Using r2SCAN in the unnamed code, the minimum direct gap, surface energy and ionisation energy were calculated for 8 films that contain hafnium, and the results are tabulated below.

```
crystal	crystal structure	film	minimum direct gap (eV)	surface energy (J/m²)	ionisation energy (eV)
HfTiNi2Sn2(110)	Pmn2_1	3.8 Å	0.281	1.91	4.33
HfO2(001)	Pbca	15.2 Å	4.270	1.86	7.54
ZrHfO4(100)	P2_1	10.2 Å	4.048	1.80	7.54
SrHfO3(001)	Pnma	8.6 Å	4.077	1.46	6.00
ZrHf3O8(100)	Cmmm	6.8 Å	4.561	0.96	7.74
HfSe2(001)	P2_1/c	9.9 Å	1.371	0.67	5.54
Ba2HfSe4(100)	I4/mmm	5.1 Å	2.107	0.33	4.89
K4HfCS6(010)	Imm2	5.7 Å	2.242	0.28	4.17
```

- On the whole, the ionisation energy rises with the minimum direct gap.
- For K4HfCS6(010) and HfSe2(001) the order is different: K4HfCS6(010) has the larger minimum direct gap (2.242 eV versus 1.371 eV), while its ionisation energy (4.17 eV) is lower than that of HfSe2(001) (5.54 eV).
- Of all the entries, ZrHf3O8(100) has the highest ionisation energy, at 7.74 eV. The lowest ionisation energy, 4.17 eV, is found for K4HfCS6(010).